This table holds calculated volume per atom, formation energy and net spin moment per atom for 7 crystals that contain vanadium. The method was PBE, and the program was VASP. Mean atomic mass comes from the formula, not from the calculations.

| crystal | volume per atom (Å³) | formation energy (eV/atom) | net moment per atom (μB) | mean atomic mass (u) |
|---|---|---|---|---|
| VNiP (Pnma) | 11.66 | -0.77 | 0.0 | 46.87 |
| SrCaTaVO6 (Pmmm) | 12.54 | -2.84 | 0.2 | 45.56 |
| Ta5V2Fe6 (R-3m) | 13.99 | -0.16 | 0.5 | 103.21 |
| TiVAs4 (Pnnm) | 16.79 | -0.44 | 0.0 | 66.42 |
| HfVGe2 (R-3m) | 17.93 | -0.23 | 0.2 | 93.67 |
| Zr2V3Au3 (P6_3/mcm) | 18.51 | 0.06 | 0.0 | 115.77 |
| VMoSe4 (Cmmm) | 21.16 | -0.38 | 0.1 | 77.13 |

The formation energy spans from -2.84 eV/atom for SrCaTaVO6 to 0.06 eV/atom for Zr2V3Au3. Sorted by mean atomic mass, the crystals fall in exactly the same order as sorted by formation energy. There is no exception.

With PBE, calculated volumes tend to be a little larger than measured. The densities are then a little too low.